# Crystals that contain antimony: minimum direct gaps

Here are minimum direct gaps for 6 crystals that contain antimony. None of these are measured. They were calculated with LDA+U in VASP. Before these calculations, the structures had been relaxed with PBE+D3(BJ). The mean atomic mass does not depend on the method. It follows from the formula.

| crystal | minimum direct gap (eV) | mean atomic mass (u) |
|---|---|---|
| CuSbTe2 (Pnma) | 0.7 | 110 |
| CuSbSe2 (Pnma) | 0.9 | 86 |
| CuSbS2 (Pnma) | 1.2 | 62 |
| HfSb2H2O6 (P-3m1) | 2.9 | 47 |
| ZrSb2H2O6 (P-3m1) | 3.1 | 39 |
| TiSb2H2O6 (P-3m1) | 2.5 | 35 |

The minimum direct gap ranges from 0.7 eV for CuSbTe2 to 3.1 eV for ZrSb2H2O6. Minimum direct gap and mean atomic mass tend to move in opposite directions. Where the minimum direct gap is larger, the mean atomic mass is usually lower. HfSb2H2O6 and TiSb2H2O6 are one exception. The minimum direct gap of HfSb2H2O6 is larger (2.9 eV against 2.5 eV). But its mean atomic mass is higher (47 u against 35 u). Consider the 3 crystals that contain oxygen. On average their minimum direct gap is 2.8 eV. The remaining crystals average 0.9 eV.